# The change in volume per atom and distance to the site's neighbours of point defects in crystals that contain germanium

For 9 point defects in crystals that contain germanium we list here the change in volume per atom and distance to the site's neighbours, which were obtained from calculations with PBEsol, carried out in GPAW.

| crystal | crystal structure | defect | change in volume (%) | mean distance to neighbours (Å) |
|---|---|---|---|---|
| Ge5SnTe4Se2 | Cm | 20% C | −4.766 | 2.8349 |
| Ge | P6_3/mmc | 2.78% Sb, +1.5% biaxial strain in the (0001) plane | 0.637 | 2.6591 |
| Si2GeC | Cmm2 | 25% As | −0.500 | 2.3684 |
| Pt2SiGe | P2_1/m | 6.25% Zn | 0.300 | 2.7224 |
| SiGe5Sn2 | P3m1 | 12.5% In | −0.075 | 2.5563 |
| Si3Ge5Sn2 | Cm | Ga-doped, cell of 30 atoms | 0.470 | 2.4489 |
| GeSn | zinc blende | 6.25% Al | −1.234 | 2.5020 |
| SiGe | P3m1 | Al-doped, cell of 36 atoms | 0.696 | 2.4493 |
| W4Si5Ge3 | Amm2 | 8.33% Mo | −0.037 | 2.6405 |

The distances to the site's neighbours range from 2.3684 Å for Si2GeC with 25% As up to 2.8349 Å for Ge5SnTe4Se2 with 20% C. In this table the distance to the site's neighbours does not follow the change in volume per atom in any evident manner.